For 11 crystals that contain nickel, shear modulus, elastic constant C11 and Debye temperature were calculated with SevenNet-0 in SevenNet 0.13.0 and are given in the table.

```
crystal	structure	shear modulus (GPa)	C11 (GPa)	elastic Debye temperature (K)
TiNi2Sb	P6_3/mmc	16.78	174.56	200
Co3Ni3Pd	R3m	61.55	334.69	380
NiCuRh	P3m1	63.43	310.33	365
Co3Ni5Ru2	P-6m2	53.33	307.58	350
AlNi	CsCl type	35.28	190.42	359
NiB	CsCl type	40.12	296.92	398
Mg2Ni2Sn	P4/mbm	21.28	127.53	255
ZnInNiSn	P3m1	18.19	95.63	193
ZrNiRuSi2	I-4m2	42.18	199.96	339
Co3Ni3Ru2	P4mm	61.99	273.69	370
AlNi6Ru	P4/mmm	72.92	332.80	429
```

The shear modulus ranged from 16.78 GPa for TiNi2Sb to 72.92 GPa for AlNi6Ru. A tendency showed between shear modulus and elastic constant C11: the two mostly rose together. The comparison of NiCuRh with Co3Ni3Pd ran the other way. With 63.43 GPa against 61.55 GPa, NiCuRh had the higher shear modulus, yet its elastic constant C11 of 310.33 GPa was lower than the 334.69 GPa of Co3Ni3Pd. A mean shear modulus of 57.61 GPa was found for the 4 crystals that contain ruthenium, and of 36.66 GPa for the others.